**Young's modulus and density of crystals that contain germanium**

Below are calculated values of Young's modulus and density for 14 crystals that contain germanium. The calculations used r2SCAN in GPAW.

| crystal | structure | Young's modulus (GPa) | density (g/cm³) |
|---|---|---|---|
| Si11Ge | Pmm2 | 163.4 | 2.6 |
| Si5Ge3 | P-43m | 154.3 | 3.5 |
| BeGeAs2 | I-42d | 139.7 | 4.8 |
| CoGe | CsCl type | 115.8 | 9.0 |
| Si3Ge5 | Amm2 | 114.5 | 4.0 |
| GeSn | zinc blende | 90.2 | 5.5 |
| Ga2GeSe | I-42d | 89.6 | 5.1 |
| GeSn | Pmma | 83.6 | 5.5 |
| CdGeAs2 | I-42d | 80.0 | 5.5 |
| SrScGeH | P-6m2 | 78.6 | 4.1 |
| TiGe | P6_3/mmc | 56.2 | 4.7 |
| CsGeBr3 | cubic perovskite | 38.4 | 4.3 |
| GeSe2 | I-42d | 33.0 | 4.6 |
| GeSnS4 | I-4 | 29.5 | 3.4 |

These data show no clear trend of density with Young's modulus. Averaged over the 3 crystals that contain silicon, the Young's modulus is 144.1 GPa. Averaged over all others, it is 75.9 GPa.